Table entries give the maximum shift of a host atom and outward shift of the neighbours for 9 aluminium vacancies. These values come from PBEsol calculations carried out in VASP 6.6.1.

| crystal | crystal structure | defect | max. shift of a host atom (Å) | mean outward shift of neighbours (Å) |
|---|---|---|---|---|
| TaNbAl12Mo2 | Pmmm | Al vacancy (site 1 of 6), cell of 31 atoms | 0.07 | −0.037 |
| Al2Pd | antifluorite | Al vacancy, cell of 47 atoms | 0.14 | −0.136 |
| Al2BAs3 | P3m1 | Al vacancy (site 1 of 2), cell of 23 atoms | 0.32 | −0.287 |
| Ta2Al12WMo | Pmmm | Al vacancy (site 2 of 6), cell of 31 atoms | 0.09 | −0.044 |
| AlGa5N6 | P3m1 | Al vacancy, cell of 47 atoms | 0.25 | 0.235 |
| Al3Ga4Sb7 | R3m | Al vacancy (site 3 of 3), cell of 41 atoms | 0.40 | −0.340 |
| Al3Sb2As | P3m1 | Al vacancy (site 4 of 6), cell of 35 atoms | 0.43 | −0.411 |
| Al2Ni | CdI2 type | Al vacancy, cell of 26 atoms | 0.06 | 0.015 |
| AlAs | zinc blende | Al vacancy, cell of 31 atoms | 0.17 | −0.171 |

The outward shift of the neighbours ranges from −0.411 Å for the Al vacancy in Al3Sb2As to 0.235 Å for the Al vacancy in AlGa5N6. A larger maximum shift of a host atom usually goes together with a smaller outward shift of the neighbours in this table.

The tendency does not hold for the Al vacancy in AlGa5N6 and the Al vacancy in Ta2Al12WMo: the Al vacancy in AlGa5N6 has the larger maximum shift of a host atom, 0.25 Å against 0.09 Å, but a larger outward shift of the neighbours, 0.235 Å against −0.044 Å. A mean outward shift of the neighbours of −0.290 Å is found for the 3 crystals that contain arsenic. The rest of the table gives a mean of −0.051 Å.